For 15 films with (0001) faces, the mean nearest-neighbour distance and surface energy given below were calculated with MEAM using LAMMPS.

| crystal | crystal structure | film | mean nearest-neighbour distance (Å) | surface energy (J/m²) |
|---|---|---|---|---|
| Ag(0001) | R-3m | 4.7 Å | 2.80 | 0.82 |
| Co(0001) | hcp | 8.0 Å | 2.45 | 2.10 |
| Ti(0001) | P6/mmm | 7.5 Å | 2.76 | 2.18 |
| TiPd3(0001) | P6_3/mmc | 4.5 Å | 2.73 | 2.02 |
| Al3Ni2(0001) | P-3m1 | 9.8 Å | 2.44 | 1.17 |
| LiMg2(0001) | P6_3/mmc | 15.1 Å | 3.01 | 0.72 |
| Fe4Co(0001) | R-3m | 12.3 Å | 2.42 | 2.74 |
| MnFe2(0001) | CdI2 type | 9.7 Å | 2.42 | 2.08 |
| TiNi3(0001) | P6_3/mmc | 6.2 Å | 2.50 | 2.10 |
| Li(0001) | R-3m | 5.0 Å | 2.94 | 0.36 |
| Rh(0001) | hcp | 17.5 Å | 2.68 | 2.53 |
| Pd(0001) | hcp | 11.4 Å | 2.74 | 1.38 |
| Pb(0001) | hcp | 11.7 Å | 3.41 | 0.35 |
| Ni(0001) | hcp | 4.1 Å | 2.49 | 1.60 |
| Fe2Ni(0001) | CdI2 type | 7.2 Å | 2.40 | 2.30 |

Fe4Co(0001) has the highest surface energy in the table, 2.74 J/m², and Pb(0001) the lowest, 0.35 J/m². Comparing any two crystals, the one with the higher surface energy usually has the smaller mean nearest-neighbour distance. The tendency does not hold for Ti(0001) and Al3Ni2(0001). Although Ti(0001) has the higher surface energy, 2.18 J/m² compared with 1.17 J/m², its mean nearest-neighbour distance of 2.76 Å is larger than the 2.44 Å of Al3Ni2(0001). Averaged over the 3 crystals that contain iron, the surface energy is 2.37 J/m². For the remaining crystals the mean is 1.44 J/m².